**Computed distance to the site's neighbours, substitution energy and change in volume per atom of point defects in crystals that contain calcium**

Calculations with SevenNet-l3i5 in SevenNet supplied the distance to the site's neighbours, substitution energy and change in volume per atom of the 12 point defects in crystals that contain calcium shown in the table.

```
crystal       crystal structure                                                               defect  mean distance to neighbours (Å)  substitution energy (eV)  change in volume (%)
BaCa3Zn2N4                 Amm2                                            O-doped, cell of 30 atoms                            1.854                    -3.369                 -0.26
Ca3LiMgB3N6                R-3m                                            O-doped, cell of 28 atoms                            1.313                    -2.231                  0.71
CaCoAgAs2                 I-4m2                                           Ni-doped, cell of 30 atoms                            2.612                    -0.556                 -0.07
CaSnO3         cubic perovskite                                           Sr-doped, cell of 40 atoms                            2.899                    -0.556                  0.43
Ca3SbN                    Pm-3m                                            S-doped, cell of 35 atoms                            3.444                    -0.445                 -0.66
Ca2Ge                    I4/mmm  La-doped, +1.5% biaxial strain in the (001) plane, cell of 24 atoms                            3.131                    -0.197                  0.37
CaCuP                  P6_3/mmc                                           Au-doped, cell of 24 atoms                            2.474                    -0.005                  2.12
Ca2Sn                      Pnma                                            Y-doped, cell of 24 atoms                            3.145                     0.109                 -0.86
Ca2SiCO6                    R32                                           Mg-doped, cell of 40 atoms                            2.200                     1.468                 -3.05
Ca6As2Br3Cl3              P-4m2                                           Te-doped, cell of 28 atoms                            3.045                     2.391                  2.69
CaRuO3                   P6_322                                           In-doped, cell of 30 atoms                            2.242                     3.365                 -2.38
CaF2                   fluorite                                           Cl-doped, cell of 24 atoms                            2.588                     3.562                  5.57
```

Cl-doped CaF2 shows the highest substitution energy in the table (3.562 eV), while O-doped BaCa3Zn2N4 shows the lowest substitution energy (-3.369 eV). Across the table, the substitution energy and the distance to the site's neighbours vary without a recognizable connection. Of the entries, 3 contain nitrogen. Their substitution energy averages -2.015 eV, against 1.065 eV for the others.

Defect energies are stated for neutral defects, with atoms exchanged against the pure elements.